Density of states near the Fermi level and work function for films that contain tungsten

We start from a table of 10 films that contain tungsten. For each one it gives the density of states near the Fermi level and work function, as calculated with WC in Quantum ESPRESSO 7.5. The atomic positions and cell shapes come from an earlier relaxation with PBEsol.

```
crystal,crystal structure,film,DOS within 0.2 eV of the Fermi level (states/eV per atom),work function (eV)
Ru3W3S2O10(100),–,"10 Å, S at the surface",0.36,4.8
W2Ge3O10(001),–,"7 Å, W at the surface",0.29,3.6
Ru3W3Se2O10(100),–,"10 Å, Se at the surface",0.49,4.7
RuWO4(100),–,"10 Å, O at the surface",0.58,5.5
Ta3WMo(100),–,"7 Å, Mo at the surface",0.97,4.2
Ta2WMo(010),Immm,9.2 Å,0.77,4.8
WP(100),I4_1md,8.0 Å,0.50,4.9
Hf3W2C5(001),–,"12 Å, W at the surface",0.53,4.1
VW2Si6(110),Immm,8.8 Å,0.55,5.0
Ta4W(100),–,"7 Å, Ta at the surface",0.97,4.1
```

The work function ranges from 3.6 eV for W2Ge3O10(001) up to 5.5 eV for RuWO4(100). Comparing the density of states near the Fermi level and the work function column, we find no clear trend between them. If we separate the 3 crystals that contain ruthenium from the rest, the mean work function is 5.0 eV for the first group and 4.4 eV for the second.